Each row of the table is one of 9 crystals of space group Imm2. The columns give minimum direct gap, formation energy, isotopically pure lattice thermal conductivity at 300 K and volume per atom, calculated with r2SCAN and the unnamed program.

```json
[
  {"crystal": "Al2Ga2InN5", "minimum direct gap (eV)": 1.9, "formation energy (eV/atom)": -0.88, "lattice thermal conductivity at 300 K, single isotopes (W/(m K))": 84.2, "volume per atom (Å³)": 11.7},
  {"crystal": "AlGa2AsP2", "minimum direct gap (eV)": 2.2, "formation energy (eV/atom)": -0.56, "lattice thermal conductivity at 300 K, single isotopes (W/(m K))": 44.0, "volume per atom (Å³)": 21.1},
  {"crystal": "Al2Ga2InP5", "minimum direct gap (eV)": 1.7, "formation energy (eV/atom)": -0.57, "lattice thermal conductivity at 300 K, single isotopes (W/(m K))": 33.3, "volume per atom (Å³)": 21.4},
  {"crystal": "Al2Ga2InAs5", "minimum direct gap (eV)": 1.2, "formation energy (eV/atom)": -0.50, "lattice thermal conductivity at 300 K, single isotopes (W/(m K))": 21.0, "volume per atom (Å³)": 23.9},
  {"crystal": "Ga2In3As5", "minimum direct gap (eV)": 0.2, "formation energy (eV/atom)": -0.40, "lattice thermal conductivity at 300 K, single isotopes (W/(m K))": 15.5, "volume per atom (Å³)": 26.1},
  {"crystal": "Ga3Sb2As", "minimum direct gap (eV)": 0.3, "formation energy (eV/atom)": -0.29, "lattice thermal conductivity at 300 K, single isotopes (W/(m K))": 22.6, "volume per atom (Å³)": 26.7},
  {"crystal": "Al3Sb2As", "minimum direct gap (eV)": 1.5, "formation energy (eV/atom)": -0.37, "lattice thermal conductivity at 300 K, single isotopes (W/(m K))": 45.4, "volume per atom (Å³)": 27.1},
  {"crystal": "ZnCd2Te3", "minimum direct gap (eV)": 1.3, "formation energy (eV/atom)": -0.56, "lattice thermal conductivity at 300 K, single isotopes (W/(m K))": 5.3, "volume per atom (Å³)": 32.9},
  {"crystal": "Cd3Te2Se", "minimum direct gap (eV)": 1.0, "formation energy (eV/atom)": -0.62, "lattice thermal conductivity at 300 K, single isotopes (W/(m K))": 4.9, "volume per atom (Å³)": 33.0}
]
```

The highest isotopically pure lattice thermal conductivity at 300 K in the table belongs to Al2Ga2InN5, at 84.2 W/(m K). The lowest belongs to Cd3Te2Se, at 4.9 W/(m K). The isotopically pure lattice thermal conductivity at 300 K and the volume per atom are roughly opposed here. A higher isotopically pure lattice thermal conductivity at 300 K generally comes with a smaller volume per atom. An example against the trend is Al3Sb2As compared with Al2Ga2InAs5. With 45.4 W/(m K) against 21.0 W/(m K), Al3Sb2As has the higher isotopically pure lattice thermal conductivity at 300 K. Its volume per atom, however, is larger: 27.1 Å³ against 23.9 Å³. Some crystals here contain aluminium, namely 5 of them. Their isotopically pure lattice thermal conductivity at 300 K averages 45.6 W/(m K). The rest average 12.1 W/(m K).